Crystals that contain indium compared by longitudinal speed of sound, Poisson's ratio, formation energy and mean nearest-neighbour distance

Each row of the table belongs to one of 8 crystals that contain indium and shows its longitudinal speed of sound, Poisson's ratio, formation energy and mean nearest-neighbour distance, as VASP calculates them with PBEsol.

```
crystal       structure  longitudinal speed of sound (km/s)  Poisson's ratio  formation energy (eV/atom)  mean nearest-neighbour distance (Å)
InAgAu     half-Heusler                                 2.9           0.4897                     -0.0607                               2.7574
AlIn4Sb5          I-4m2                                 3.7           0.2904                     -0.0693                               2.7814
InAu2            I4/mcm                                 3.3           0.3622                     -0.1280                               2.7799
InAgSe2           P-4m2                                 3.6           0.3791                     -0.3600                               2.6027
GaInSe2          P4/mmm                                 3.7           0.3495                     -0.3981                               2.8133
Sc6InSnC2         Fm-3m                                 6.8           0.1774                     -0.8056                               2.4330
Sc2AlInN4         P-4m2                                 7.0           0.3587                     -1.1700                               2.0388
YSc2InN4           P4mm                                 7.6           0.2300                     -1.4273                               2.2275
```

As a rule, the formation energy is higher where the mean nearest-neighbour distance is larger. The tendency does not hold for GaInSe2 and InAgAu. Although GaInSe2 has a larger mean nearest-neighbour distance (2.8133 Å against 2.7574 Å), its formation energy is lower than that of InAgAu (-0.3981 eV/atom against -0.0607 eV/atom). Of all entries, GaInSe2 has the largest mean nearest-neighbour distance, at 2.8133 Å, and Sc2AlInN4 the smallest mean nearest-neighbour distance, at 2.0388 Å.